**Table of crystals of space group P2_1/c that contain nitrogen with lattice parameter b, lattice parameter c and band gap**

Below are 6 crystals of space group P2_1/c that contain nitrogen. Their lattice parameter b, lattice parameter c and band gap were calculated with r2SCAN. The program was VASP 6.6.1.

| crystal | b (Å) | c (Å) | band gap (eV) |
|---|---|---|---|
| SrVN2 | 7.3586 | 5.675 | 0.46 |
| TaNO | 5.0426 | 5.196 | 2.32 |
| TaSN | 5.5852 | 5.430 | 0.33 |
| Na3BN2 | 7.8690 | 7.808 | 2.26 |
| TaSeN | 5.7315 | 5.589 | 0.00 |
| ZnSnN2 | 6.7176 | 5.886 | 0.48 |

No crystal in the table has a lattice parameter b above that of Na3BN2, which is 7.8690 Å. No crystal has one below that of TaNO, which is 5.0426 Å. Crystals with a larger lattice parameter c mostly have a larger lattice parameter b as well. Not every pair follows the trend. For ZnSnN2, the lattice parameter c is 5.886 Å and the lattice parameter b is 6.7176 Å. For SrVN2, they are 5.675 Å and 7.3586 Å. So ZnSnN2 has the larger lattice parameter c but the smaller lattice parameter b. SrVN2 (5.675 Å) and TaSeN (5.589 Å) are close in lattice parameter c. In lattice parameter b they are far apart, at 7.3586 Å and 5.7315 Å.